## Table of band gap and volume per atom for crystals that contain barium

The table below covers 10 crystals that contain barium. Its columns give the band gap and volume per atom. None of these values was measured. They come from vdW-DF2 calculations in SIESTA. The column for mean atomic mass needs no calculation. The formula gives it directly.

```
crystal              band gap (eV)  volume per atom (Å³)  mean atomic mass (u)
Ba2TaBiO6 (Pmm2)             1.982                  19.0                  76.1
Ba2TaBiO6 (R-3)              2.708                  17.2                  76.1
Ba3Hf2SnO9 (P4/mmm)          1.438                  15.6                  68.8
BaSrHf2O6 (Fm-3m)            3.568                  15.2                  67.8
BaClF (P4/nmm)               5.883                  25.0                  63.9
BaSrHfNbO6 (Pmmm)            0.000                  14.9                  59.2
BaSrZrHfO6 (Pmmm)            3.281                  15.4                  59.1
Ba3Zr2SnO9 (P4/mmm)          1.469                  15.9                  57.1
BaSrHfTiO6 (Pmm2)            2.344                  14.4                  54.7
Ba3Ti2SnO9 (Pmm2)            1.115                  14.7                  51.4
```

The volume per atom spans a range from 14.4 Å³ for BaSrHfTiO6 to 25.0 Å³ for BaClF. Compare the mean atomic mass with the volume per atom. On the whole, a higher mean atomic mass comes with a larger volume per atom. Take BaSrHf2O6 and Ba3Zr2SnO9. The mean atomic mass of BaSrHf2O6 is higher, 67.8 u against 57.1 u. But its volume per atom is smaller, 15.2 Å³ against 15.9 Å³. The mean volume per atom is 15.1 Å³ for the 5 crystals that contain hafnium. It is 18.4 Å³ for all the others.